# Results for elastic constant C33, maximum zone-centre phonon frequency without LO shift and elastic constant C12 of crystals of three elements

The table lists the elastic constant C33, maximum zone-centre phonon frequency without LO shift and elastic constant C12 of 8 crystals of three elements, as calculated with PET-MAD-S 1.6 in UPET 0.3.1.

| crystal | structure | C33 (GPa) | max. phonon at Γ, no LO shift (cm⁻¹) | C12 (GPa) |
|---|---|---|---|---|
| In7CCl12 | R-3 | 45.9 | 265.30 | 17 |
| Cd2SbI | P4/mmm | 82.0 | 132.76 | 49 |
| B4PN3 | P3m1 | 869.7 | 1156.26 | 118 |
| Al2In3Ag3 | P-6m2 | 115.7 | 232.31 | 59 |
| Pt4GeSn | P-6m2 | 282.8 | 221.23 | 251 |
| Cs2IF | P4/mbm | 34.7 | 188.70 | 8 |
| TiWN | P31m | 362.1 | 637.53 | 169 |
| Zr2TiAl | P4/mmm | 110.5 | 272.07 | 49 |

A tendency is seen for the elastic constant C12 to rise with the elastic constant C33: a higher elastic constant C33 mostly goes with a higher elastic constant C12. Against the trend, a higher elastic constant C33 is found for B4PN3 than for Pt4GeSn (869.7 GPa and 282.8 GPa), whereas the elastic constant C12 of B4PN3 is lower: 118 GPa, compared with 251 GPa.